Calculated values of surface energy and density of states near the Fermi level for films with (010) faces that contain silicon

Calculations with PBE in VASP were made for 9 films with (010) faces that contain silicon, and the surface energy and density of states near the Fermi level obtained from them are listed below.

| crystal | crystal structure | film | surface energy (J/m²) | DOS within 0.2 eV of the Fermi level (states/eV per atom) |
|---|---|---|---|---|
| TiTaSiGe(010) | Cm | 5.3 Å | 1.665 | 0.8 |
| CoNiSi2(010) | Pmn2_1 | 15.6 Å | 2.556 | 0.6 |
| TiPtSi2(010) | Pmc2_1 | 14.0 Å | 1.282 | 0.6 |
| ZrSi(010) | Pnma | 5.7 Å | 1.780 | 0.4 |
| NiPtSi2(010) | Pmc2_1 | 11.7 Å | 1.961 | 0.5 |
| ScNiSi(010) | Pnma | 6.0 Å | 1.875 | 0.7 |
| HfTiSiC(010) | Pmc2_1 | 14.4 Å | 1.944 | 0.4 |
| HfTaSi(010) | Amm2 | 3.5 Å | 2.020 | 1.0 |
| ZrSiGe(010) | Fdd2 | 6.8 Å | 1.582 | 0.7 |

The surface energy ranged from 1.282 J/m² for TiPtSi2(010) to 2.556 J/m² for CoNiSi2(010). The values of the surface energy were scattered without a clear pattern when set against the density of states near the Fermi level.